**Calculated band gap, lattice parameter a and density for crystals of space group I-42m that contain oxygen**

Here we look at 8 crystals of space group I-42m that contain oxygen. Their band gap, lattice parameter a and density were calculated with vdW-DF-cx in SIESTA 5.4.2 and are given in the table. Unlike the other columns, the mean atomic mass is not calculated here but taken from the formula.

| crystal | mean atomic mass (u) | band gap (eV) | a (Å) | density (g/cm³) |
|---|---|---|---|---|
| SrCaPb2O6 | 63.8 | 0.00 | 5.826 | 7.17 |
| ZrHf3O8 | 62.9 | 4.33 | 5.065 | 9.42 |
| Hf3TiO8 | 59.3 | 3.37 | 5.012 | 9.06 |
| Cs3TaO8 | 59.0 | 3.04 | 7.393 | 5.24 |
| Rb3TaO8 | 47.1 | 3.00 | 7.104 | 4.66 |
| SrCaSn2O6 | 46.1 | 1.66 | 5.639 | 5.79 |
| TiSn3O8 | 44.3 | 1.47 | 5.034 | 6.50 |
| K3NbO8 | 28.2 | 2.73 | 6.826 | 3.10 |

On the whole, the density goes down as the lattice parameter a goes up: where the lattice parameter a is larger, the density tends to be lower. Cs3TaO8 and K3NbO8 go against this. Although Cs3TaO8 has the larger lattice parameter a of the two, 7.393 Å against 6.826 Å, its density is higher, 5.24 g/cm³ against 3.10 g/cm³. Compare Hf3TiO8 and TiSn3O8. Their lattice parameters a are close, at 5.012 Å and 5.034 Å, while the density is 9.06 g/cm³ for Hf3TiO8 and 6.50 g/cm³ for TiSn3O8.